Using SIESTA 5.4.2 with WC, we computed volume per atom, density of states near the Fermi level and lattice parameter b for 11 crystals of space group Pm that contain silicon. The values follow.

| crystal | volume per atom (Å³) | DOS within 0.2 eV of the Fermi level (states/eV per atom) | b (Å) |
|---|---|---|---|
| SiC | 10.47 | 0.2 | 2.70 |
| ZrTiPd2Si4 | 15.38 | 0.4 | 3.73 |
| Ni2Pt2Si3Ge | 13.87 | 0.3 | 3.49 |
| ZrNbPd2Si4 | 15.67 | 0.4 | 3.68 |
| Co2Pt2Si3Ge | 13.61 | 0.3 | 3.40 |
| ZrHfPd2Si4 | 16.07 | 0.4 | 3.71 |
| HfPt4Si3 | 16.16 | 0.4 | 3.90 |
| TiNi2PtSi4 | 13.70 | 0.6 | 3.39 |
| TiCoNi2Si4 | 12.64 | 0.6 | 2.88 |
| TiPt4Si3 | 15.49 | 0.4 | 3.75 |
| Ni3PdSi2Sn2 | 15.30 | 0.5 | 3.65 |

Crystals whose lattice parameter b is larger tend to have a larger volume per atom as well. An exception: ZrTiPd2Si4 has the larger lattice parameter b (3.73 Å against 3.68 Å for ZrNbPd2Si4) but a smaller volume per atom (15.38 Å³ against 15.67 Å³).